Fermi velocities for crystals with the rock-salt structure

This table holds calculated Fermi velocities for 14 crystals with the rock-salt structure. The calculations used r2SCAN as implemented in VASP. Geometries come from an earlier relaxation with PBEsol. The mean atomic mass requires no calculation beyond the formula.

```
crystal  mean Fermi velocity (×10⁵ m/s)  mean atomic mass (u)
TbSe                              0.747                118.95
EuTe                              1.678                139.78
EuSe                              1.670                115.47
BP                               11.717                 20.89
HgTe                              8.396                164.09
LaTe                              7.069                133.25
NbN                               9.082                 53.46
VC                                4.990                 31.48
ScSe                              6.978                 61.96
AgF                               1.585                 63.43
YS                                9.360                 60.48
TaN                              10.275                 97.48
LuSe                              9.131                126.97
VN                                4.520                 32.47
```

TbSe sits at the bottom in Fermi velocity with 0.747 ×10⁵ m/s. BP sits at the top with 11.717 ×10⁵ m/s. In this set, the mean atomic mass is no guide to the Fermi velocity. VN 4.520 ×10⁵ m/s, NbN 9.082 ×10⁵ m/s, TaN 10.275 ×10⁵ m/s: one element replaced down the group, the Fermi velocity up at each step.